# Computed volume per atom, density and minimum direct gap for crystals of four elements

Listed here are 11 crystals of four elements together with their volume per atom, density and minimum direct gap, which were computed with vdW-DF-C09 using SIESTA 5.4.2. Unlike the other columns, the mean atomic mass is derived from the formula rather than calculated.

\begin{tabular}{lrrrrr}
\hline
crystal & structure & volume per atom (Å³) & density (g/cm³) & mean atomic mass (u) & minimum direct gap (eV) \\
\hline
LiSiNO & Pca2\_1 & 9.931 & 2.72 & 16 & 5.59 \\
Mg6ZnCdO8 & P2/m & 10.031 & 4.67 & 28 & 2.70 \\
VInSi2O8 & I-4m2 & 10.240 & 4.73 & 29 & 1.20 \\
Ca2TiSnO6 & Fm-3m & 12.355 & 4.61 & 34 & 3.24 \\
Sr2HfTiO6 & C2/m & 12.700 & 6.51 & 50 & 2.73 \\
SrGaGeH & P3m1 & 18.913 & 5.07 & 58 & 0.35 \\
Rb2Mg2SbP & P4mm & 29.632 & 3.48 & 62 & 1.15 \\
Mg4SnTeSe4 & R3m & 23.099 & 4.74 & 66 & 1.51 \\
InBSbP & R3m & 22.118 & 5.22 & 70 & 0.69 \\
Ba2TaBiO6 & R-3 & 15.674 & 8.06 & 76 & 2.53 \\
Sc2GeSb2Te7 & P-3m1 & 30.403 & 5.91 & 108 & 0.46 \\
\hline
\end{tabular}

There is a general tendency for the mean atomic mass to be higher in crystals whose volume per atom is larger. This is not without exceptions. Rb2Mg2SbP, whose volume per atom of 29.632 Å³ is larger than that of Ba2TaBiO6 (15.674 Å³), has a mean atomic mass of 62 u, which is lower than the 76 u of Ba2TaBiO6. The 3 crystals that contain antimony have a mean volume per atom of 27.384 Å³, while the remaining ones average 14.118 Å³.